Volume per atom and maximum zone-centre phonon frequency without LO shift computed for crystals of three elements

This entry recorded the volume per atom and maximum zone-centre phonon frequency without LO shift of 17 crystals of three elements. All values were calculated at the r2SCAN+rVV10 level with the unnamed code.

| crystal | structure | volume per atom (Å³) | max. phonon at Γ, no LO shift (cm⁻¹) |
|---|---|---|---|
| ScInO3 | R-3 | 12.117 | 638 |
| NbWS4 | P-6m2 | 18.828 | 421 |
| ZnCoSe2 | P-4m2 | 21.862 | 250 |
| W3Te5S | Cm | 24.819 | 363 |
| CaZnO2 | P3m1 | 14.412 | 533 |
| AlSnTe3 | P-31m | 32.276 | 277 |
| Be3CoO4 | I-42m | 7.897 | 783 |
| NbMoS4 | P-6m2 | 18.828 | 450 |
| GeSnSe2 | Pmc2_1 | 25.415 | 223 |
| PtMoTe4 | P-6m2 | 25.910 | 274 |
| MgZnO2 | P3m1 | 11.720 | 548 |
| ZnIn2S4 | P6_3mc | 22.718 | 385 |
| ZnPb3O4 | I4mm | 18.722 | 549 |
| YNiBi | half-Heusler | 22.063 | 185 |
| CsCaCl3 | cubic perovskite | 30.906 | 283 |
| WMoTe4 | P-6m2 | 25.686 | 292 |
| MoTeSe | P-6m2 | 23.015 | 341 |

The crystals with the higher maximum zone-centre phonon frequency without LO shift generally had the smaller volume per atom. The tendency did not hold for CsCaCl3 and YNiBi. With a higher maximum zone-centre phonon frequency without LO shift (283 cm⁻¹ against 185 cm⁻¹), CsCaCl3 nevertheless had the larger volume per atom of the two (30.906 Å³ against 22.063 Å³). W3Te5S and ZnCoSe2 likewise did not follow the tendency: with 363 cm⁻¹ against 250 cm⁻¹, W3Te5S had the higher maximum zone-centre phonon frequency without LO shift, while its volume per atom was larger, at 24.819 Å³ against 21.862 Å³ for ZnCoSe2. The highest maximum zone-centre phonon frequency without LO shift was calculated for Be3CoO4, at 783 cm⁻¹, and the lowest maximum zone-centre phonon frequency without LO shift for YNiBi, at 185 cm⁻¹. For the 5 crystals that contain oxygen, the mean maximum zone-centre phonon frequency without LO shift came to 610 cm⁻¹. The remaining crystals averaged 312 cm⁻¹.